Computed band gap and effective hole mass across crystals of four elements

The table lists the band gap and effective hole mass of 9 crystals of four elements. All values were calculated with mBJ in VASP 6.6.1. The crystal structures were relaxed beforehand with r2SCAN.

<table>
<tr><th>crystal</th><th>band gap (eV)</th><th>hole mass (mₑ)</th></tr>
<tr><td>YScNb2O8 (P2)</td><td>4.28</td><td>2.23</td></tr>
<tr><td>NaLaHf2O6 (I-42m)</td><td>4.18</td><td>1.57</td></tr>
<tr><td>CaAlPO (P6_3mc)</td><td>3.32</td><td>0.50</td></tr>
<tr><td>Mg4Te2SeS (P3m1)</td><td>2.86</td><td>0.66</td></tr>
<tr><td>SrAl2SnO6 (R32)</td><td>1.94</td><td>2.30</td></tr>
<tr><td>AgHgSbS3 (Cc)</td><td>1.64</td><td>0.90</td></tr>
<tr><td>YScAl2N4 (P4mm)</td><td>1.11</td><td>0.44</td></tr>
<tr><td>Sc4MnZnSe8 (F-43m)</td><td>1.09</td><td>0.46</td></tr>
<tr><td>NbPb2AsO6 (Pmm2)</td><td>0.31</td><td>0.29</td></tr>
</table>

In most cases, where the effective hole mass is larger, the band gap is larger. The trend fails for SrAl2SnO6 against NaLaHf2O6. Effective hole mass: 2.30 mₑ and 1.57 mₑ. Band gap: 1.94 eV and 4.18 eV. The band gap of SrAl2SnO6 is smaller despite the larger effective hole mass. Of all entries, YScNb2O8 shows the largest band gap, 4.28 eV. At the other end is NbPb2AsO6, with 0.31 eV.